Listed here are 8 crystals of space group R-3m that contain selenium, each with its Poisson's ratio, volume per atom, elastic constant C33 and longitudinal speed of sound as calculated in UPET 0.3.1 at the PET-MAD-S 1.6 level.

```
crystal     Poisson's ratio  volume per atom (Å³)  C33 (GPa)  longitudinal speed of sound (km/s)
Hg2SeS                0.392                22.532       96.4                                 3.0
In2TeSe               0.325                27.752       66.6                                 3.3
MgPb3Se4              0.296                27.205       80.5                                 3.4
CdPbSe2               0.319                26.060       85.7                                 3.4
Ge2Sn2Se3S            0.265                24.165       83.9                                 4.2
ZnGeSe2               0.296                20.533      115.3                                 4.4
Ge2SeS                0.242                21.152       86.7                                 4.6
MgZnSe2               0.307                19.744      130.0                                 4.7
```

The Poisson's ratio ranges from 0.242 for Ge2SeS up to 0.392 for Hg2SeS. Crystals with a higher Poisson's ratio mostly have a lower longitudinal speed of sound, although the trend is not strict. The tendency does not hold for MgZnSe2 and Ge2Sn2Se3S. Although the Poisson's ratio of MgZnSe2 is higher (0.307 against 0.265), its longitudinal speed of sound is higher than that of Ge2Sn2Se3S (4.7 km/s against 4.2 km/s). For the 3 crystals that contain germanium, the Poisson's ratio averages 0.268, whereas the other crystals come to 0.328 on average.